**Calculated effective electron mass and lattice parameter a of crystals of space group R-3m**

The table lists the effective electron mass and lattice parameter a of 14 crystals of space group R-3m. All values were calculated with optB88-vdW in CP2K.

| crystal | electron mass (mₑ) | a (Å) |
|---|---|---|
| ScInN2 | 0.40 | 3.2743 |
| SrCN2 | 0.59 | 3.9808 |
| MgCN2 | 0.92 | 3.3063 |
| LaTlSe2 | 0.80 | 4.4213 |
| ZrNCl | 0.85 | 3.6184 |
| CsLaS2 | 0.91 | 4.3362 |
| CaCN2 | 0.61 | 3.6883 |
| PbBi2Te4 | 0.12 | 4.5525 |
| Ba2PCl | 0.48 | 4.6582 |
| SnPbI4 | 0.36 | 4.6237 |
| LaTlS2 | 1.10 | 4.2823 |
| SiGe | 0.04 | 3.9705 |
| ZrIN | 0.89 | 3.7560 |
| ScAlN2 | 0.39 | 3.0481 |

Within this table, the effective electron mass and the lattice parameter a show no evident correlation. At 1.10 mₑ, the effective electron mass of LaTlS2 is the largest in the set. At 0.04 mₑ, that of SiGe is the smallest.